Surface energy and mean nearest-neighbour distance for films with (001) faces

Below are surface energy and mean nearest-neighbour distance of 8 films with (001) faces, all computed with PET-OMAD-S in UPET.

| crystal | crystal structure | film | surface energy (J/m²) | mean nearest-neighbour distance (Å) |
|---|---|---|---|---|
| AlN(001) | rock salt | 10.1 Å | 1.5 | 2.011 |
| TiN(001) | rock salt | 4.2 Å | 1.4 | 2.035 |
| ScInO3(001) | C2/m | 19.7 Å | 0.8 | 2.068 |
| Nb2CN(001) | Pmmn | 6.3 Å | 2.0 | 2.114 |
| Ru2Si(001) | Pnma | 3.7 Å | 2.7 | 2.388 |
| PdRuSi2(001) | P2_1 | 9.4 Å | 1.9 | 2.407 |
| TaSi2(001) | Fddd | 6.5 Å | 2.3 | 2.557 |
| WSi2(001) | I4/mmm | 15.6 Å | 2.5 | 2.564 |

Crystals with a larger mean nearest-neighbour distance mostly have a higher surface energy as well. ScInO3(001) and AlN(001) break the pattern. The mean nearest-neighbour distance of ScInO3(001) is larger (2.068 Å against 2.011 Å), but its surface energy is lower (0.8 J/m² against 1.5 J/m²).

Another exception: TaSi2(001) has a larger mean nearest-neighbour distance than Ru2Si(001) (2.557 Å against 2.388 Å) and still a lower surface energy (2.3 J/m² against 2.7 J/m²). Averaged over the 4 crystals that contain silicon, the surface energy is 2.4 J/m². Over the remaining crystals it is 1.4 J/m².